## Calculated band gaps of crystals with the rock-salt structure

We ran r2SCAN calculations in GPAW for 11 crystals with the rock-salt structure and report their band gaps in the following table. Before these calculations, the structures had been relaxed with PBEsol. Keep in mind that the mean atomic mass comes from the formula alone, not from the calculations.

| crystal | mean atomic mass (u) | band gap (eV) |
|---|---|---|
| CaSe | 59.52 | 2.462 |
| PbTe | 167.40 | 0.938 |
| MgO | 20.15 | 5.687 |
| CaTe | 83.84 | 1.859 |
| VC | 31.48 | 0.000 |
| NbC | 52.46 | 0.000 |
| TaC | 96.48 | 0.000 |
| YS | 60.48 | 0.000 |
| MnSe | 66.95 | 1.261 |
| YP | 59.94 | 0.000 |
| ScN | 29.48 | 0.318 |

Splitting the table helps here: 3 crystals contain carbon, with a mean band gap of 0.000 eV, while the other crystals average 1.566 eV. In this table, the band gap and the mean atomic mass show no clear relation.